# The density and volume per atom of crystals that contain zinc from calculation

We calculated the density and volume per atom of 14 crystals that contain zinc with SevenNet-l3i5 in SevenNet and list the results below. The column of mean atomic mass is fixed by the composition and does not depend on the calculations.

```json
[
  {"crystal": "Zn3GaInO6", "structure": "R3m", "density (g/cm³)": 5.86, "mean atomic mass (u)": 43, "volume per atom (Å³)": 12.29},
  {"crystal": "ZnInNiSb", "structure": "P3m1", "density (g/cm³)": 7.51, "mean atomic mass (u)": 90, "volume per atom (Å³)": 19.93},
  {"crystal": "Zn3BeSeS3", "structure": "R3m", "density (g/cm³)": 4.01, "mean atomic mass (u)": 48, "volume per atom (Å³)": 19.67},
  {"crystal": "ZnSiO3", "structure": "Pbcm", "density (g/cm³)": 3.25, "mean atomic mass (u)": 28, "volume per atom (Å³)": 14.44},
  {"crystal": "ZnAlPS", "structure": "R3m", "density (g/cm³)": 3.15, "mean atomic mass (u)": 39, "volume per atom (Å³)": 20.49},
  {"crystal": "ZnWO4", "structure": "P2/c", "density (g/cm³)": 7.49, "mean atomic mass (u)": 52, "volume per atom (Å³)": 11.57},
  {"crystal": "ZrZn4As2P2", "structure": "P4/mmm", "density (g/cm³)": 5.18, "mean atomic mass (u)": 63, "volume per atom (Å³)": 20.11},
  {"crystal": "ZnCdTe2", "structure": "P3m1", "density (g/cm³)": 5.44, "mean atomic mass (u)": 108, "volume per atom (Å³)": 33.02},
  {"crystal": "ZnGeAsP", "structure": "P-4", "density (g/cm³)": 4.62, "mean atomic mass (u)": 61, "volume per atom (Å³)": 21.92},
  {"crystal": "ScZnAlO4", "structure": "Imma", "density (g/cm³)": 4.35, "mean atomic mass (u)": 29, "volume per atom (Å³)": 10.99},
  {"crystal": "ZnGeO3", "structure": "C2/c", "density (g/cm³)": 4.92, "mean atomic mass (u)": 37, "volume per atom (Å³)": 12.55},
  {"crystal": "Sc2ZnAl", "structure": "P4/mmm", "density (g/cm³)": 4.00, "mean atomic mass (u)": 46, "volume per atom (Å³)": 18.91},
  {"crystal": "NaZnCO3F", "structure": "P-6m2", "density (g/cm³)": 3.37, "mean atomic mass (u)": 24, "volume per atom (Å³)": 11.77},
  {"crystal": "MnZnTe2", "structure": "P4/mmm", "density (g/cm³)": 6.57, "mean atomic mass (u)": 94, "volume per atom (Å³)": 23.74}
]
```

Crystals with a higher mean atomic mass tend to have a larger volume per atom as well. Compared with ZnSiO3, ZnWO4 has a higher mean atomic mass (52 u against 28 u) but a smaller volume per atom (11.57 Å³ against 14.44 Å³), contrary to the trend. The same irregularity appears for Zn3BeSeS3 relative to ZnAlPS: a higher mean atomic mass of 48 u, compared with 39 u, goes with a smaller volume per atom of 19.67 Å³, compared with 20.49 Å³. No crystal in the table exceeds ZnCdTe2 in volume per atom, at 33.02 Å³, and none falls below ScZnAlO4, at 10.99 Å³.